Properties of point defects in crystals that contain nitrogen: change in volume per atom and distance to the site's neighbours

Calculations with PBE in the unnamed plane-wave code supplied the change in volume per atom and distance to the site's neighbours shown below for 11 point defects in crystals that contain nitrogen.

| crystal | crystal structure | defect | change in volume (%) | mean distance to neighbours (Å) |
|---|---|---|---|---|
| ScN | rock salt | 3.7% S | 1.822 | 2.43 |
| AlGa3In2N6 | P3m1 | O-doped, cell of 36 atoms | 0.814 | 2.08 |
| ScInN2 | P3m1 | O-doped, cell of 36 atoms | 0.725 | 2.21 |
| TaW2Mo2N5 | P-6m2 | 20% C | 0.241 | 2.19 |
| GaAlN2 | P3m1 | Ge-doped, cell of 32 atoms | 1.754 | 1.99 |
| Si3Ge3N8 | Pm | 16.7% Al | 0.265 | 1.84 |
| AlN | zinc blende | Sc-doped, cell of 54 atoms | 1.287 | 2.05 |
| ScAlInN3 | Cc | Sn-doped, cell of 36 atoms | 3.092 | 2.09 |
| Ca2Mg4AsN3 | Cm | Zn-doped, cell of 30 atoms | 1.393 | 2.48 |
| BN | wurtzite | S-doped, cell of 72 atoms | 2.150 | 1.80 |
| InAlN2 | P3m1 | Ge-doped, +1.5% biaxial strain in the (0001) plane, cell of 36 atoms | −0.772 | 1.92 |

No crystal in the table exceeds the change in volume per atom of Sn-doped ScAlInN3, which is 3.092 %, and none falls below that of Ge-doped InAlN2, which is −0.772 %. The values give no sign of a systematic link between the distance to the site's neighbours and the change in volume per atom.

Among the entries, 3 crystals contain scandium. Their mean change in volume per atom is 1.880 %, while that of the others is 0.891 %. Although the distance to the site's neighbours of O-doped AlGa3In2N6 (2.08 Å) is close to that of Sn-doped ScAlInN3 (2.09 Å), the change in volume per atom is 0.814 % for the one and 3.092 % for the other.